For each of 9 crystals that contain germanium the table gives maximum zone-centre phonon frequency without LO shift, Young's modulus, transverse speed of sound and volume per atom from PET-OMAD-S calculations run in UPET.

\begin{tabular}{lrrrr}
\hline
crystal & max. phonon at Γ, no LO shift (cm⁻¹) & Young's modulus (GPa) & transverse speed of sound (km/s) & volume per atom (Å³) \\
\hline
Ge2SnS3 (Cm) & 231.2 & 56.0 & 2.16 & 21.1 \\
Ge8TeSe7 (C2/m) & 177.8 & 81.8 & 2.32 & 22.0 \\
TaSi2Ge2C (Cm) & 812.0 & 85.0 & 2.18 & 16.8 \\
Ge9Sn (R3m) & 276.9 & 85.1 & 2.51 & 24.0 \\
SiGe9 (I-4m2) & 379.9 & 102.6 & 2.85 & 22.5 \\
TiPdGe (half-Heusler) & 246.7 & 131.9 & 2.58 & 17.0 \\
TiNbSiGe (Pmmm) & 375.5 & 140.4 & 2.85 & 15.5 \\
SiGe3C2 (P6\_3/mmc) & 363.8 & 145.5 & 3.15 & 12.8 \\
Ge2SnN4 (Imma) & 769.7 & 286.0 & 4.06 & 11.0 \\
\hline
\end{tabular}

A higher transverse speed of sound generally goes with a higher Young's modulus here, though not in every case. The tendency fails for Ge8TeSe7 compared with TaSi2Ge2C. Its transverse speed of sound is higher (2.32 km/s against 2.18 km/s), but its Young's modulus is lower (81.8 GPa against 85.0 GPa). The Young's modulus ranges from 56.0 GPa for Ge2SnS3 to 286.0 GPa for Ge2SnN4.